# Calculated gap between filled and empty levels and maximum atomic spin moment for a set of point defects in crystals that contain sulfur

Calculations with HSE06 in VASP provided the gap between filled and empty levels and maximum atomic spin moment of the 12 point defects in crystals that contain sulfur collected in the following table. The calculations rest on crystal structures obtained beforehand by relaxation with r2SCAN.

| crystal | crystal structure | defect | gap between filled and empty levels (eV) | max. spin moment of an atom (μB) |
|---|---|---|---|---|
| LiZnPS4 | I-4 | Ge-doped, cell of 35 atoms | 0.0 | 0.1 |
| ZnCd5Se2S4 | Cm | Cd vacancy (site 4 of 5), cell of 23 atoms | 0.0 | 0.3 |
| Cu2ZnSnS4 | I-4 | Pd-doped, cell of 32 atoms | 0.0 | 0.0 |
| Mg7ZnS8 | Cmmm | Ag-doped, cell of 48 atoms | 0.7 | 0.2 |
| Au2SnS3 | Cc | Au vacancy (site 2 of 2), cell of 35 atoms | 0.7 | 0.3 |
| CdCu2GeS4 | Pmn2_1 | Br-doped, cell of 32 atoms | 0.7 | 0.2 |
| PbS | rock salt | Mn-doped, cell of 32 atoms | 0.9 | 4.5 |
| ZnS | wurtzite | Re-doped, cell of 48 atoms | 1.1 | 0.6 |
| HgS | P3_221 | As-doped, cell of 24 atoms | 1.1 | 0.4 |
| MnSbS2Br | C2/m | 16.7% Cr | 1.4 | 4.5 |
| ScBiSO2 | P-6m2 | N-doped, cell of 30 atoms | 1.8 | 0.6 |
| Cr2CdS4 | spinel | Fe-doped, cell of 28 atoms | 2.0 | 3.5 |

The 5 crystals that contain zinc have a mean maximum atomic spin moment of 0.2 μB, while the remaining crystals have a mean of 2.0 μB. The table shows a tendency for the gap between filled and empty levels to increase along with the maximum atomic spin moment, such that crystals with a larger maximum atomic spin moment mostly have a larger gap between filled and empty levels. Mn-doped PbS and N-doped ScBiSO2 do not follow the tendency. The maximum atomic spin moment is 4.5 μB for Mn-doped PbS and 0.6 μB for N-doped ScBiSO2, so larger for Mn-doped PbS, while the gap between filled and empty levels of Mn-doped PbS (0.9 eV) is smaller than that of N-doped ScBiSO2 (1.8 eV).